Elemental crystals: Fermi velocity and density of states near the Fermi level

We calculated the Fermi velocity and density of states near the Fermi level of 14 elemental crystals with LDA+SOC, using Elk, and list them in the table. The geometries were taken from an earlier relaxation with PBEsol, a method different from the one used here.

| crystal | mean Fermi velocity (×10⁵ m/s) | DOS within 0.2 eV of the Fermi level (states/eV per atom) |
|---|---|---|
| Hg (I4/mmm) | 11.345 | 0.2 |
| Au (fcc) | 12.863 | 0.3 |
| Cd (I4/mmm) | 14.305 | 0.3 |
| Na (bcc) | 10.984 | 0.4 |
| In (bcc) | 14.847 | 0.4 |
| In (Pm-3m) | 13.368 | 0.5 |
| K (bcc) | 8.289 | 0.7 |
| Rb (bcc) | 7.174 | 0.9 |
| Co (fcc) | 3.584 | 1.2 |
| Pt (fcc) | 4.049 | 1.6 |
| Sc (hcp) | 2.445 | 1.9 |
| Pd (fcc) | 2.933 | 2.1 |
| Ce (hcp) | 2.455 | 2.8 |
| Pr (hcp) | 0.812 | 6.3 |

On the whole, the density of states near the Fermi level is lower where the Fermi velocity is higher, although the rule is not strict. Not every pair fits, however. Compared with Hg, In (bcc) has the higher Fermi velocity, 14.847 ×10⁵ m/s against 11.345 ×10⁵ m/s, and still its density of states near the Fermi level of 0.4 states/eV per atom is higher than the 0.2 states/eV per atom of Hg.